Band gaps of crystals that contain oxygen

Below you'll find band gaps for 10 crystals that contain oxygen. These are calculated values. I used SIESTA with LDA. Before these runs, the structures were relaxed with a different method, PBEsol. The mean atomic mass column comes straight from the formula, not from the calculations. The calculations say nothing about whether each crystal can be made. Some of them exist only on paper.

\begin{tabular}{lrrr}
\hline
crystal & structure & mean atomic mass (u) & band gap (eV) \\
\hline
SiO2 & C2/c & 20.0 & 5.5 \\
TiVO4 & Cmmm & 27.1 & 0.0 \\
HfSiO4 & I4\_1/amd & 45.1 & 5.1 \\
ZnCdO2 & P3m1 & 52.4 & 0.0 \\
Rb2O & antifluorite & 62.3 & 1.4 \\
Ba2TaRuO6 & P4/mmm & 65.3 & 0.0 \\
Hf3WO8 & Amm2 & 70.6 & 0.0 \\
TaSnPb2O6 & Fm-3m & 81.0 & 0.0 \\
Hf4Hg3SnO12 & Im-3 & 81.3 & 2.3 \\
HfPbO3 & I4/mcm & 86.7 & 2.1 \\
\hline
\end{tabular}

For Hf4Hg3SnO12 the mean atomic mass is 81.3 u, for TaSnPb2O6 it is 81.0 u, so nearly the same. The band gap is 2.3 eV for Hf4Hg3SnO12 but 0.0 eV for TaSnPb2O6. I looked for a relation between mean atomic mass and band gap. In this table there isn't a clear one.